### The maximum shift of a host atom and outward shift of the neighbours of point defects in crystals that contain arsenic

Calculations with PBEsol in VASP provided the maximum shift of a host atom and outward shift of the neighbours of 14 point defects in crystals that contain arsenic, which are listed in the table below.

<table>
<tr><th>crystal</th><th>crystal structure</th><th>defect</th><th>max. shift of a host atom (Å)</th><th>mean outward shift of neighbours (Å)</th></tr>
<tr><td>AlGa3AsP3</td><td>P3m1</td><td>Al-on-P antisite (next to 1 Al and 3 Ga), cell of 32 atoms</td><td>0.184</td><td>0.12</td></tr>
<tr><td>In6SbAs2P3</td><td>P-4m2</td><td>Sb-on-As antisite, cell of 24 atoms</td><td>0.123</td><td>0.12</td></tr>
<tr><td>In6SbAsP4</td><td>Pm</td><td>Sb-on-In antisite (site 1 of 6), cell of 24 atoms</td><td>0.120</td><td>0.09</td></tr>
<tr><td>Ga6Sb3AsP2</td><td>Pm</td><td>As-on-P antisite (site 1 of 2), cell of 24 atoms</td><td>0.083</td><td>0.06</td></tr>
<tr><td>Ga3AlAs4</td><td>I222</td><td>Al-on-As antisite, +0.5% biaxial strain in the (100) plane, cell of 32 atoms</td><td>0.113</td><td>0.06</td></tr>
<tr><td>Ga4As3P</td><td>Amm2</td><td>P-on-Ga antisite (next to 2 As and 2 P), cell of 32 atoms</td><td>0.073</td><td>0.05</td></tr>
<tr><td>AlGa5As4P2</td><td>R3</td><td>Al-on-Ga antisite (next to 4 As), cell of 24 atoms</td><td>0.006</td><td>0.00</td></tr>
<tr><td>Sr2Sc2As2C</td><td>P-6m2</td><td>Sc vacancy (6-fold site), cell of 27 atoms</td><td>0.295</td><td>-0.01</td></tr>
<tr><td>Cu8Sb3As</td><td>P4mm</td><td>As-on-Sb antisite (site 3 of 3), cell of 24 atoms</td><td>0.216</td><td>-0.06</td></tr>
<tr><td>GaAlAs2</td><td>Cm</td><td>As vacancy (site 6 of 6), cell of 35 atoms</td><td>0.404</td><td>-0.16</td></tr>
<tr><td>Al5SbAs4</td><td>I-4m2</td><td>As vacancy (site 2 of 2), cell of 29 atoms</td><td>0.336</td><td>-0.28</td></tr>
<tr><td>AlInAsP</td><td>P3m1</td><td>As vacancy (next to 3 Al and 1 In), cell of 35 atoms</td><td>0.808</td><td>-0.29</td></tr>
<tr><td>BAsO4</td><td>I-4</td><td>As vacancy, cell of 29 atoms</td><td>1.051</td><td>-0.31</td></tr>
<tr><td>In5As4P</td><td>R3m</td><td>In vacancy (site 4 of 5), cell of 29 atoms</td><td>0.378</td><td>-0.35</td></tr>
</table>

A mean outward shift of the neighbours of 0.02 Å is found for the 6 crystals that contain gallium, compared with -0.14 Å for the rest. A crystal with a larger maximum shift of a host atom usually has a smaller outward shift of the neighbours, with some exceptions. The comparison of the Al-on-P antisite in AlGa3AsP3 with the Al-on-Ga antisite in AlGa5As4P2 departs from the trend: the maximum shift of a host atom is 0.184 Å for the Al-on-P antisite in AlGa3AsP3 and 0.006 Å for the Al-on-Ga antisite in AlGa5As4P2, but the outward shift of the neighbours is 0.12 Å and 0.00 Å, so the Al-on-P antisite in AlGa3AsP3 has the larger value.